# Crystals that contain oxygen: mean nearest-neighbour distance, band gap and density

The table below lists the mean nearest-neighbour distance, band gap and density of 15 crystals that contain oxygen, all calculated with PBEsol in Quantum ESPRESSO 7.5.

\begin{tabular}{lrrrr}
\hline
crystal & structure & mean nearest-neighbour distance (Å) & band gap (eV) & density (g/cm³) \\
\hline
Si6GeSnO16 & C2 & 1.6380 & 4.0 & 2.8 \\
LiV2O4 & spinel & 1.9182 & 0.0 & 4.2 \\
BaSc2FeO6 & R-3 & 1.9983 & 0.0 & 4.8 \\
Li2TaNbO6 & Pmm2 & 1.9285 & 1.9 & 5.2 \\
Ca2LiReO6 & Fm-3m & 2.0361 & 1.7 & 5.5 \\
NaAgO & P-43m & 2.3817 & 0.0 & 5.6 \\
TiRuO4 & Cmmm & 1.9536 & 0.0 & 5.6 \\
Sr3ZnFe2O6 & P4/mmm & 2.1124 & 0.0 & 5.7 \\
Zr3GeO8 & R-3m & 2.1189 & 2.2 & 6.3 \\
K3TaBi2O9 & P4/mmm & 2.2056 & 0.0 & 6.8 \\
Nb2RuWO8 & Pmmm & 1.9869 & 0.0 & 7.4 \\
TiTaO4 & R-3m & 2.0743 & 0.0 & 8.3 \\
BiOF & R-3m & 2.3367 & 2.9 & 8.8 \\
HgO & zinc blende & 2.2549 & 0.0 & 10.2 \\
HfHgO3 & R-3c & 2.1138 & 1.4 & 11.0 \\
\hline
\end{tabular}

HfHgO3 has the highest density in the table at 11.0 g/cm³, and Si6GeSnO16 the lowest at 2.8 g/cm³. Mean nearest-neighbour distance and density tend to move together here. The crystals with a larger mean nearest-neighbour distance mostly show a higher density.

This does not hold for NaAgO and TiTaO4, though: the mean nearest-neighbour distance of NaAgO is larger (2.3817 Å compared with 2.0743 Å), yet its density is lower than that of TiTaO4 (5.6 g/cm³ compared with 8.3 g/cm³). 3 of the crystals contain lithium. Their density averages 5.0 g/cm³, while the others come to 6.9 g/cm³.